The 8 sheets that contain titanium below are listed with their energy above the bulk and minimum direct gap, computed by PBE+D3(BJ) in GPAW 26.7.0.

```
crystal,form,energy above the bulk (J/m²),minimum direct gap (eV)
ZrTiSn2S8,2 layers,0.37,0.9
Zr2TiSe3S3,2 layers,0.48,0.7
HfTiAs2Br2,2 layers,0.46,0.6
HfTiS6,single layer,0.43,0.6
ZrHf2TiS8,2 layers,0.45,0.6
HfTi3N4Cl4,2 layers,0.28,0.5
Ti2SeS3,2 layers,0.53,0.3
Ti2BrN2F,2 layers,0.34,0.2
```

Extremes of minimum direct gap: maximum 0.9 eV (ZrTiSn2S8), minimum 0.2 eV (Ti2BrN2F). No clear relation between minimum direct gap and energy above the bulk appears in this table. The 3 crystals that contain zirconium have a mean minimum direct gap of 0.7 eV, the remaining ones 0.4 eV.